# Mean nearest-neighbour distance and density of crystals that contain lanthanum

The mean nearest-neighbour distance and density shown here for 10 crystals that contain lanthanum are calculated values. UPET was used, with PET-OMat-S as the method. Mean atomic masses are taken from the formulas and are not results of the calculations.

```
crystal           structure  mean atomic mass (u)  mean nearest-neighbour distance (Å)  density (g/cm³)
La2LuScO6                Pm                 59.37                               2.1351            5.916
La2YTaO7               Cmmm                 59.97                               2.1637            6.651
LaHS                 P4/nmm                 57.33                               2.6390            5.292
La7Ni3               P6_3mc                114.84                               2.9016            6.704
LaEuV2O8              I-4m2                 43.40                               1.8623            4.737
La2Ga11In                Cm                 82.83                               2.6514            6.434
La6MgPb                  Cm                133.12                               3.4077            6.480
LaFe2Si2             I4/mmm                 61.35                               2.4674            6.243
LaAlAu3Ge              P2/m                138.24                               2.7990           11.123
LaFeS3     cubic perovskite                 58.19                               2.4714            5.079
```

Crystals with a larger mean nearest-neighbour distance tend to have a higher mean atomic mass as well. LaHS and La2YTaO7 go against this. Although the mean nearest-neighbour distance of LaHS (2.6390 Å) is larger than that of La2YTaO7 (2.1637 Å), a lower mean atomic mass is obtained for LaHS: 57.33 u against 59.97 u. The mean nearest-neighbour distance of La6MgPb, 3.4077 Å, is the largest value in the table. At the other end, 1.8623 Å is obtained for LaEuV2O8.